Calculated defect formation energy, outward shift of the neighbours and maximum shift of a host atom of tantalum vacancies

The table below contains 8 tantalum vacancies, together with their defect formation energy, outward shift of the neighbours and maximum shift of a host atom as calculated in UPET 0.3.1 with PET-OMAD-S.

\begin{tabular}{lrrrrr}
\hline
crystal & crystal structure & defect & defect formation energy (eV) & mean outward shift of neighbours (Å) & max. shift of a host atom (Å) \\
\hline
Ta7Nb9 & Pm-3m & Ta vacancy (site 1 of 3), cell of 31 atoms & 2.52 & -0.099 & 0.10 \\
Sc5Ta5Ge6 & Pm & Ta vacancy (site 1 of 4), cell of 31 atoms & 1.81 & -0.079 & 0.16 \\
TaWSi4 & C2/m & Ta vacancy, cell of 35 atoms & 3.98 & -0.043 & 0.07 \\
TiTaAl6 & Cmmm & Ta vacancy, cell of 31 atoms & 2.05 & -0.022 & 0.13 \\
Ta2C & CdI2 type & Ta vacancy, −1.5\% biaxial strain in the (0001) plane, cell of 26 atoms & 3.55 & 0.029 & 0.05 \\
ZrTaC2 & R-3m & Ta vacancy, cell of 27 atoms & 6.88 & 0.084 & 0.09 \\
TaNbN2 & P-6m2 & Ta vacancy, cell of 31 atoms & 2.94 & 0.089 & 0.13 \\
TaN & WC type & Ta vacancy, cell of 35 atoms & -0.31 & 0.090 & 0.13 \\
\hline
\end{tabular}

The highest defect formation energy in the table belongs to the Ta vacancy in ZrTaC2, at 6.88 eV, and the lowest to the Ta vacancy in TaN, at -0.31 eV. Crystals with a larger maximum shift of a host atom tend to have a lower defect formation energy. The tendency does not hold for every pair. For the Ta vacancy in ZrTaC2, the maximum shift of a host atom is larger than for the Ta vacancy in Ta2C (0.09 Å and 0.05 Å), but the defect formation energy is higher (6.88 eV and 3.55 eV). The defects are neutral, and their energies refer to atoms exchanged with the pure elements.